**Shear modulus and volume per atom computed for a set of crystals of space group Pm**

Computed values of the shear modulus and volume per atom are given for 19 crystals of space group Pm. We used PET-OMat-S within UPET 0.3.1.

| crystal | shear modulus (GPa) | volume per atom (Å³) |
|---|---|---|
| Nb3Ni3Si2GeSn | 53.2 | 15.9 |
| In4SbAs2P | 23.5 | 30.5 |
| Ca2Ga3Ag3 | 20.6 | 21.5 |
| AlGaTl4Sb6 | 16.0 | 35.9 |
| Zr4AsP7 | 80.3 | 17.2 |
| NiCu2PtSi4 | 45.7 | 13.8 |
| Ta2NbMoC3 | 115.4 | 12.2 |
| Si3Pb5C4 | 14.4 | 23.1 |
| V3Co4NiSi4 | 79.5 | 11.9 |
| ScVAlAs | 46.5 | 17.0 |
| Co3PtSi3Ge | 77.7 | 13.1 |
| Zr2Hf4TiIrSi8 | 77.2 | 16.6 |
| Co2Pd2SiGe | 50.9 | 13.1 |
| La2ScTiO6 | 42.3 | 15.9 |
| ZrPt4MoSi6 | 72.3 | 15.7 |
| Zr3MoSi4 | 91.6 | 16.8 |
| HfTa2Mo3C6 | 143.2 | 11.0 |
| ZrSi2GeSn2N8 | 47.9 | 14.1 |
| Ca3AgAu2Sb2P | 23.4 | 23.3 |

AlGaTl4Sb6 has the largest volume per atom in the table, at 35.9 Å³. HfTa2Mo3C6 has the smallest, at 11.0 Å³. A higher shear modulus usually goes with a smaller volume per atom in this set. An exception appears for Zr4AsP7 and NiCu2PtSi4. Their shear moduli are 80.3 GPa and 45.7 GPa, so the shear modulus of Zr4AsP7 is higher. Their volumes per atom are 17.2 Å³ and 13.8 Å³, so the volume per atom of Zr4AsP7 is larger.